The table contains 9 films that contain oxygen together with their ionisation energy, electron affinity and band gap, which were calculated with LAK in VASP. The crystal structures used here had been relaxed beforehand with r2SCAN.

```
crystal        crystal structure    film  ionisation energy (eV)  electron affinity (eV)  band gap (eV)
GeO2(100)                 rutile   6.6 Å                     8.9                    5.72          3.202
MgBi2O6(100)            P4_2/mnm   7.3 Å                     8.2                    7.08          1.167
HfSnO4(100)                 Cmmm  13.5 Å                     7.8                    5.69          2.088
SnSiO4(010)                 Cmmm   9.7 Å                     7.3                    5.14          2.128
MgHf2O5(001)                Cmcm  10.4 Å                     5.7                    1.79          3.947
BaO2(001)                 I4/mmm  13.5 Å                     4.7                    1.77          2.927
LaYO3(11-20)               P-3m1   7.5 Å                     4.4                    1.24          3.145
HfO2(010)                 P2_1/c   5.2 Å                     4.1                    1.98          2.172
LaCuO2(11-20)               R-3m   7.6 Å                     3.8                    1.56          2.251
```

When the crystals were compared, those with a larger electron affinity mostly also had a higher ionisation energy. HfO2(010) and BaO2(001) went against this. With 1.98 eV, HfO2(010) had a larger electron affinity than BaO2(001), which had 1.77 eV. Even so, the ionisation energy of HfO2(010), 4.1 eV, was lower than that of BaO2(001), 4.7 eV. MgBi2O6(100) had the largest electron affinity of all the crystals, 7.08 eV, whereas the electron affinity of LaYO3(11-20) was the smallest, 1.24 eV.